We used GPAW with HSE06@PBE to calculate the electron affinity, band gap and ionisation energy of 9 films with (110) faces. The table shows what came out. Before these calculations, the crystal structures had been relaxed with PBEsol.

```
crystal       crystal structure                     film  electron affinity (eV)  band gap (eV)  ionisation energy (eV)
Sn2SeS3(110)               Imm2                   15.7 Å                     5.1            1.3                     6.4
MgSiN2(110)               I-42d                    8.1 Å                     2.4            3.8                     6.2
AlP(110)            zinc blende                    9.7 Å                     4.5            1.7                     6.2
LiI(110)              rock salt                    6.3 Å                     2.0            4.1                     6.1
SiC(110)            zinc blende          7.7 Å, H-capped                     2.7            3.0                     5.7
GaAs(110)           zinc blende                   18.1 Å                     3.8            1.4                     5.2
GaAlN2(110)                   –  10 Å, Al at the surface                     3.3            1.8                     5.1
InAlN2(110)              P4/mmm                    6.6 Å                     3.1            1.2                     4.3
SnPbTe2(110)                  –  10 Å, Sn at the surface                     3.6            0.5                     4.1
```

Looking at the electron affinity, the two ends are Sn2SeS3(110) (5.1 eV) and LiI(110) (2.0 eV). In general, the electron affinity goes down as the band gap goes up, although not in every case.

One case that goes against this is AlP(110) compared with InAlN2(110). With a band gap of 1.7 eV against 1.2 eV, AlP(110) has the larger band gap, but its electron affinity of 4.5 eV is larger than the 3.1 eV of InAlN2(110). The same thing happens with Sn2SeS3(110) and SnPbTe2(110). Even though Sn2SeS3(110) has the larger band gap, at 1.3 eV versus 0.5 eV, its electron affinity is larger: 5.1 eV for Sn2SeS3(110) and 3.6 eV for SnPbTe2(110).